## Computed density and volume per atom for a set of crystals of space group Cmmm

The following table gives calculated values for the density and volume per atom of 17 crystals of space group Cmmm. The calculations were carried out in MACE 0.3.16 with MACE-MPA-0.

| crystal | density (g/cm³) | volume per atom (Å³) |
|---|---|---|
| CuPt | 15.12 | 14.198 |
| Sr4Fe4O11 | 5.12 | 12.797 |
| Nb2Te5 | 5.48 | 35.632 |
| ZrSiGe2O8 | 5.38 | 10.093 |
| TiTaS4 | 4.95 | 19.977 |
| LaSn2 | 7.18 | 29.021 |
| V2S5 | 2.89 | 21.510 |
| CoNi3Si8 | 4.79 | 13.271 |
| TiNbSi2 | 5.39 | 15.173 |
| Fe4Co3Pd | 8.57 | 12.269 |
| SiTeO4 | 5.44 | 11.168 |
| FeSbS4 | 4.15 | 20.398 |
| Mg7ZnSe8 | 4.36 | 20.651 |
| MnW | 14.18 | 13.982 |
| TaFeS4 | 5.68 | 17.771 |
| NbCrS2O2 | 4.34 | 15.357 |
| WSO6 | 5.19 | 12.485 |

We find no clear connection between volume per atom and density among these crystals. To compute a density, we divide the mean atomic mass by the volume per atom. If the mass is given in u and the volume in Å³, a factor of 1.6605 converts the quotient into g/cm³. Among these crystals, the volume per atom is largest for Nb2Te5 and smallest for ZrSiGe2O8, with values of 35.632 Å³ and 10.093 Å³ respectively.